# Calculated mean nearest-neighbour distance and basal-plane thermal expansion coefficient at 300 K for crystals of three elements

The table lists mean nearest-neighbour distance and basal-plane thermal expansion coefficient at 300 K for 11 crystals of three elements. All values were calculated with PBEsol in VASP.

<table>
<tr><th>crystal</th><th>mean nearest-neighbour distance (Å)</th><th>basal-plane thermal expansion coefficient at 300 K (×10⁻⁶/K)</th></tr>
<tr><td>Al2CuPt (P-6m2)</td><td>2.573</td><td>19</td></tr>
<tr><td>In2PN (R3m)</td><td>2.267</td><td>6</td></tr>
<tr><td>Pb3TeSe2 (P-3m1)</td><td>3.083</td><td>19</td></tr>
<tr><td>In3P2N (P3m1)</td><td>2.353</td><td>6</td></tr>
<tr><td>B3SbAs2 (I-4m2)</td><td>2.115</td><td>4</td></tr>
<tr><td>GaAlN2 (P3m1)</td><td>1.909</td><td>3</td></tr>
<tr><td>LiTaO3 (R3c)</td><td>1.945</td><td>16</td></tr>
<tr><td>ZrWC2 (P-6m2)</td><td>2.233</td><td>4</td></tr>
<tr><td>ZrHfGe2 (P4/mmm)</td><td>2.694</td><td>8</td></tr>
<tr><td>Sn3TeSe2 (P-3m1)</td><td>3.008</td><td>22</td></tr>
<tr><td>InAuPd2 (P-3m1)</td><td>2.741</td><td>24</td></tr>
</table>

Where the mean nearest-neighbour distance is larger, the basal-plane thermal expansion coefficient at 300 K is mostly larger too. In2PN breaks the tendency. With 2.267 Å, its mean nearest-neighbour distance is larger than the 1.945 Å of LiTaO3. Its basal-plane thermal expansion coefficient at 300 K of 6 ×10⁻⁶/K is smaller than the 16 ×10⁻⁶/K of LiTaO3. The mean basal-plane thermal expansion coefficient at 300 K is 5 ×10⁻⁶/K for the 3 crystals that contain nitrogen, and 14 ×10⁻⁶/K for the rest.